## Films that contain tantalum, with ionisation energy, band gap, mean nearest-neighbour distance and electron affinity

Calculated ionisation energy, band gap, mean nearest-neighbour distance and electron affinity are tabulated for 13 films that contain tantalum. Calculations were done with PBEsol in VASP.

```
crystal	crystal structure	film	ionisation energy (eV)	band gap (eV)	mean nearest-neighbour distance (Å)	electron affinity (eV)
TaInO4(001)	P2/c	7.8 Å	6.62	2.58	1.94	4.04
Ta3N5(001)	Cmcm	15.4 Å	4.77	1.16	1.97	3.61
TaBO4(110)	I4_1/amd	4.4 Å	7.93	2.95	1.59	4.98
MgTa2O6(100)	P4_2/mnm	7.1 Å	8.00	3.10	1.92	4.90
LiLa2TaO6(010)	P2_1/c	8.6 Å	5.49	3.42	2.02	2.07
TaCuO3(11-20)	R-3c	5.2 Å	5.69	2.00	1.87	3.69
ErTaO4(100)	I-4m2	4.0 Å	6.20	0.60	1.95	5.60
TaNO(001)	C2/m	19.2 Å	6.10	1.65	1.94	4.45
HfTa2O6(11-20)	P-3m1	5.4 Å	3.25	0.17	2.01	3.08
Ta2O5(110)	Cmmm	3.7 Å	6.80	2.85	1.89	3.96
Li2TaSbO6(11-20)	R-3	7.8 Å	7.18	2.10	1.92	5.08
MgTaNbO6(100)	P-42_1m	9.5 Å	8.00	2.85	1.91	5.15
BaTaSbO6(11-20)	P312	8.1 Å	7.30	2.38	2.01	4.92
```

A higher ionisation energy mostly goes with a larger electron affinity here. The trend is not followed by MgTa2O6(100) and ErTaO4(100). The ionisation energy of MgTa2O6(100) is higher (8.00 eV, against 6.20 eV for ErTaO4(100)), while the electron affinity of MgTa2O6(100), at 4.90 eV, is smaller than the 5.60 eV of ErTaO4(100).